For 20 crystals of space group Cm, the maximum zone-centre phonon frequency without LO shift and mean nearest-neighbour distance given below were computed with MACE at the MACE-MPA-0 level.

| crystal | max. phonon at Γ, no LO shift (cm⁻¹) | mean nearest-neighbour distance (Å) |
|---|---|---|
| Mg2MoSiO7 | 931 | 1.779 |
| MgMnGe2N4 | 826 | 1.897 |
| TiNbVO6 | 730 | 1.965 |
| Ga3BP3N | 599 | 2.009 |
| In2Cd3SiO8 | 775 | 2.017 |
| ZrTiN2O | 702 | 2.058 |
| ScBP2 | 876 | 2.133 |
| La3ScO6 | 549 | 2.225 |
| La2LuYO6 | 527 | 2.280 |
| Ga6AsP5 | 402 | 2.327 |
| GePb3C2 | 416 | 2.382 |
| Ga5As4P | 335 | 2.444 |
| Mg5SeS4 | 342 | 2.483 |
| MgZn5Se6 | 282 | 2.495 |
| ZnHg3Se2S2 | 254 | 2.515 |
| MnFe5Ge2Sn2 | 212 | 2.546 |
| Ni3Ag2Sn2 | 215 | 2.555 |
| NiCu4Ag | 226 | 2.563 |
| Ti2NiMo3 | 234 | 2.644 |
| MgZn2CdTe4 | 239 | 2.732 |

The data indicate an inverse tendency: where the maximum zone-centre phonon frequency without LO shift is higher, the mean nearest-neighbour distance is mostly smaller. A counterexample is given by MgZn2CdTe4 and MnFe5Ge2Sn2. With a maximum zone-centre phonon frequency without LO shift of 239 cm⁻¹, MgZn2CdTe4 exceeds MnFe5Ge2Sn2 (212 cm⁻¹) in this respect, but its mean nearest-neighbour distance, 2.732 Å, is larger than the 2.546 Å found for MnFe5Ge2Sn2. The highest maximum zone-centre phonon frequency without LO shift in the table, 931 cm⁻¹, belongs to Mg2MoSiO7, and the lowest, 212 cm⁻¹, to MnFe5Ge2Sn2. For the 6 entries that contain oxygen, the mean maximum zone-centre phonon frequency without LO shift amounts to 702 cm⁻¹, as against 390 cm⁻¹ for the rest.